**Results for crystals of space group P2_1/m: band gaps**

With PBE+U in VASP 6.6.1, the band gaps were calculated for 6 crystals of space group P2_1/m, and the table collects the results. The crystal structures had been relaxed beforehand with PBEsol. The mean atomic mass comes from the formula, not from the calculations.

```
crystal  mean atomic mass (u)  band gap (eV)
ZrTiO4                   33.8          3.651
ZrNbO4                   41.4          0.000
HfTiS4                   59.1          0.569
HfVS4                    59.6          0.000
ZrHfS4                   66.3          0.945
HfSnS4                   70.9          0.218
```

The mean band gap is 1.532 eV for the 3 crystals that contain zirconium and 0.262 eV for all others. In this table, the mean atomic mass and the band gap show no clear connection.